**Crystals that contain tin compared by formation energy, Poisson's ratio and transverse speed of sound**

Below are 14 crystals that contain tin with their formation energy, Poisson's ratio and transverse speed of sound, all calculated with PBE using CP2K 2026.2.

| crystal | formation energy (eV/atom) | Poisson's ratio | transverse speed of sound (km/s) |
|---|---|---|---|
| CuPd3Sn2 (Immm) | −0.2631 | 0.395 | 1.632 |
| Pt3Sn (Cu3Au type) | −0.2897 | 0.360 | 1.869 |
| LaSnPb2 (P4/mmm) | −0.4688 | 0.325 | 1.450 |
| CoNi2Sn6 (I4/mmm) | −0.0277 | 0.320 | 2.039 |
| Ge3Sn2Pb3 (P3m1) | 0.2270 | 0.309 | 1.529 |
| CdSnAs2 (I-42d) | −0.1335 | 0.296 | 2.040 |
| Ge3Sn3Pb4 (Imm2) | 0.1685 | 0.294 | 1.552 |
| TiNiSn (half-Heusler) | −0.4778 | 0.274 | 3.040 |
| SnPbSeS (R3m) | −0.4746 | 0.259 | 1.907 |
| SnPb6Se7 (R-3) | −0.5516 | 0.246 | 1.944 |
| Ba4TiSn3O12 (Im-3m) | −2.3102 | 0.216 | 3.736 |
| Cs2Sn4Br5Cl5 (Cm) | −1.2654 | 0.212 | 1.149 |
| BaSnO3 (cubic perovskite) | −2.0504 | 0.204 | 3.602 |
| Sr6SnPbO2 (Fm-3m) | −1.4570 | 0.172 | 2.590 |

As a tendency, the Poisson's ratio is higher where the formation energy is higher. Ge3Sn2Pb3 breaks this tendency: its formation energy is higher than that of CuPd3Sn2 (0.2270 eV/atom against −0.2631 eV/atom), yet its Poisson's ratio is lower (0.309 against 0.395).